Calculation record: density, maximum zone-centre phonon frequency without LO shift, lattice parameter a and minimum optical phonon frequency of crystals with the antifluorite structure that contain nickel

This table contains 8 crystals with the antifluorite structure that contain nickel. For each, the density, maximum zone-centre phonon frequency without LO shift, lattice parameter a and minimum optical phonon frequency were calculated with PET-OMat-S in UPET.

| crystal | density (g/cm³) | max. phonon at Γ, no LO shift (cm⁻¹) | a (Å) | min. optical phonon at Γ (cm⁻¹) |
|---|---|---|---|---|
| Ta2Ni | 13.3 | 183.4 | 5.941 | 147 |
| Hf2Ni | 11.6 | 175.4 | 6.195 | 139 |
| In2Ni | 7.9 | 165.7 | 6.233 | 128 |
| Fe2Ni | 7.0 | 259.0 | 5.452 | 194 |
| Ni2Si | 6.5 | 393.2 | 5.307 | 243 |
| V2Ni | 6.1 | 226.0 | 5.585 | 217 |
| Ti2Ni | 5.1 | 241.5 | 5.845 | 211 |
| Al2Ni | 4.1 | 298.5 | 5.676 | 270 |

Of all entries, Al2Ni has the highest minimum optical phonon frequency (270 cm⁻¹) and In2Ni the lowest minimum optical phonon frequency (128 cm⁻¹). Across the table, the maximum zone-centre phonon frequency without LO shift mostly increases with the minimum optical phonon frequency. V2Ni and Fe2Ni depart from this tendency. The minimum optical phonon frequency of V2Ni is higher (217 cm⁻¹ against 194 cm⁻¹), but its maximum zone-centre phonon frequency without LO shift is lower (226.0 cm⁻¹ against 259.0 cm⁻¹).